Data brief: band gaps of crystals of two elements

For 13 crystals of two elements, the band gaps were calculated with HSE06@PBE using GPAW. The results are tabulated below. The geometries came from an earlier relaxation with PBE. The mean atomic mass in the table was not a calculated result but followed from the formula.

| crystal | structure | mean atomic mass (u) | band gap (eV) |
|---|---|---|---|
| HfSe2 | P2_1/c | 112.14 | 1.40 |
| HfS2 | P4_2/nmc | 80.87 | 1.65 |
| ZnSe2 | Pa-3 | 74.44 | 1.65 |
| SiGe3 | Cm | 61.49 | 0.86 |
| MgSe | wurtzite | 51.64 | 3.44 |
| Si3Sn | R3m | 50.74 | 0.69 |
| ZnO | zinc blende | 40.69 | 2.33 |
| ZnO | P6_422 | 40.69 | 1.92 |
| KCl | rock salt | 37.27 | 6.33 |
| SrC2 | I4/mmm | 37.21 | 2.92 |
| Si3N4 | Fd-3m | 20.04 | 4.67 |
| SiO2 | Imma | 20.03 | 7.15 |
| Li2O | antifluorite | 9.96 | 6.61 |

Where the mean atomic mass was higher, the band gap was usually smaller. HfS2 and Si3Sn went against this tendency. HfS2 had the higher mean atomic mass (80.87 u against 50.74 u), yet its band gap (1.65 eV) was larger than that of Si3Sn (0.69 eV).

MgSe and ZnO (P6_422) formed a further exception. MgSe had the higher mean atomic mass (51.64 u against 40.69 u), yet its band gap was larger (3.44 eV against 1.92 eV). Of all entries, SiO2 gave the largest band gap (7.15 eV) and Si3Sn the smallest (0.69 eV). For MgSe the mean atomic mass was 51.64 u and the band gap 3.44 eV. For Si3Sn the mean atomic mass was close, at 50.74 u, but the band gap was 0.69 eV.